## Table of effective electron mass and minimum direct gap: crystals of three elements

The table lists 18 crystals of three elements with their effective electron mass and minimum direct gap, all calculated with r2SCAN in GPAW.

| crystal | structure | electron mass (mₑ) | minimum direct gap (eV) |
|---|---|---|---|
| LaAlO3 | cubic perovskite | 0.5 | 4.1 |
| Cu2BrCl | P3m1 | 0.2 | 0.9 |
| Si3SnO8 | P3 | 0.8 | 4.3 |
| AlPS4 | I-4 | 0.9 | 3.0 |
| Ti5SiN8 | F-43m | 0.3 | 0.7 |
| In2BiSe4 | P4/nnc | 0.3 | 2.0 |
| ZrHf3O8 | Pm-3m | 0.9 | 4.0 |
| Mg2Bi2O7 | C2/m | 0.3 | 1.1 |
| Si3CO8 | C2/m | 0.8 | 3.6 |
| Li2GeS3 | Cmc2_1 | 0.8 | 3.0 |
| HfSiO4 | P2_1/c | 1.4 | 3.7 |
| MgGe2O5 | P-1 | 0.3 | 3.5 |
| B3AsP2 | I-4m2 | 0.3 | 1.3 |
| Zr3SiO8 | P-43m | 3.0 | 4.5 |
| RbGeI3 | R3m | 0.3 | 1.0 |
| Si3CO8 | P3 | 0.6 | 6.5 |
| TaCu3Se4 | P-43m | 1.1 | 2.2 |
| AgNbO3 | cubic perovskite | 0.4 | 2.0 |

As a tendency, the crystals with the larger effective electron masses are also those with the larger minimum direct gaps, with some exceptions. TaCu3Se4 and LaAlO3 go the other way. Although the effective electron mass of TaCu3Se4 is larger (1.1 mₑ versus 0.5 mₑ), its minimum direct gap of 2.2 eV is smaller than the 4.1 eV found for LaAlO3.

The same holds for HfSiO4 against Si3CO8 (P3). With 1.4 mₑ, the effective electron mass of HfSiO4 is larger than that of Si3CO8 (P3) (0.6 mₑ), and still the minimum direct gap of HfSiO4, 3.7 eV, is smaller than that of Si3CO8 (P3), 6.5 eV. The minimum direct gap ranges from 0.7 eV for Ti5SiN8 up to 6.5 eV for Si3CO8 (P3).